**Mean nearest-neighbour distance, layer spacing and energy above the bulk of sheets that contain bismuth**

This report covers 16 sheets that contain bismuth. Their mean nearest-neighbour distance, layer spacing and energy above the bulk were obtained from PET-MAD-S 1.6+D3(BJ) calculations carried out with UPET.

| crystal | form | mean nearest-neighbour distance (Å) | layer spacing (Å) | energy above the bulk (J/m²) |
|---|---|---|---|---|
| ZnBi2Se4 | 2 layers | 2.768 | 12.76 | 0.378 |
| GeSnBi4Se8 | 2 layers | 2.817 | 13.41 | 0.372 |
| BiSbTe3 | 2 layers | 3.052 | 10.57 | 0.350 |
| BiSb3Te5Se | 2 layers | 2.984 | 10.41 | 0.349 |
| BiSb3Te4Se2 | 2 layers | 2.962 | 10.22 | 0.349 |
| ScBi2SbTe6 | 2 layers | 2.971 | 10.39 | 0.346 |
| Bi2TeSe2 | 2 layers | 2.932 | 9.89 | 0.346 |
| Bi2Te2S | 2 layers | 3.013 | 10.03 | 0.342 |
| BiSb3Te2Se4 | 3 layers | 2.842 | 9.83 | 0.335 |
| Bi2Te3 | 2 layers | 3.092 | 10.60 | 0.332 |
| Bi4Te2Se3S | 2 layers | 2.914 | 9.87 | 0.332 |
| Bi5SbTe9 | 2 layers | 3.058 | 10.60 | 0.331 |
| Bi3SbTe3S3 | 2 layers | 2.876 | 9.92 | 0.329 |
| GeBiTe3 | 4 layers | 2.672 | 7.29 | 0.305 |
| BiTeI | 2 layers | 3.114 | 7.02 | 0.296 |
| BiIO | 3 layers | 2.681 | 9.07 | 0.281 |

The layer spacing and the energy above the bulk broadly move together here. Where the layer spacing is larger, the energy above the bulk is mostly higher too. Compare Bi5SbTe9 with Bi2TeSe2. Although Bi5SbTe9 has a larger layer spacing (10.60 Å versus 9.89 Å), its energy above the bulk is lower (0.331 J/m² versus 0.346 J/m²). The mean layer spacing is 9.74 Å among the 13 crystals that contain tellurium and 11.75 Å among the rest.